# Screening crystals of space group P-4m2 by formation energy, band gap, density of states near the Fermi level and mean nearest-neighbour distance

The formation energy, band gap, density of states near the Fermi level and mean nearest-neighbour distance shown below for 8 crystals of space group P-4m2 were calculated with r2SCAN, with every run done in VASP.

```
crystal,formation energy (eV/atom),band gap (eV),DOS within 0.2 eV of the Fermi level (states/eV per atom),mean nearest-neighbour distance (Å)
TiIr2Mo5,-0.254,0.000,0.9,2.5385
NbW7,0.089,0.000,0.4,2.6109
Li3MgTl4,-0.112,0.000,0.4,3.0197
Th2BiPTe2,-1.153,0.000,0.4,3.1808
Pt2IN,0.612,0.000,0.4,2.2304
La2InAgSb4,-0.763,0.000,0.4,3.1512
AlSb3P4,0.201,0.000,0.3,2.5461
Si3Pb,0.284,0.000,0.0,2.4638
```

Pt2IN and Th2BiPTe2 mark the lower and upper limits of the mean nearest-neighbour distance, with 2.2304 Å and 3.1808 Å respectively. Sorting the table by mean nearest-neighbour distance shows the formation energy mostly decreasing as the mean nearest-neighbour distance increases. The rule does not hold for every pair. Although NbW7 has the larger mean nearest-neighbour distance (2.6109 Å, compared with 2.5385 Å for TiIr2Mo5), its formation energy of 0.089 eV/atom is higher than the -0.254 eV/atom of TiIr2Mo5.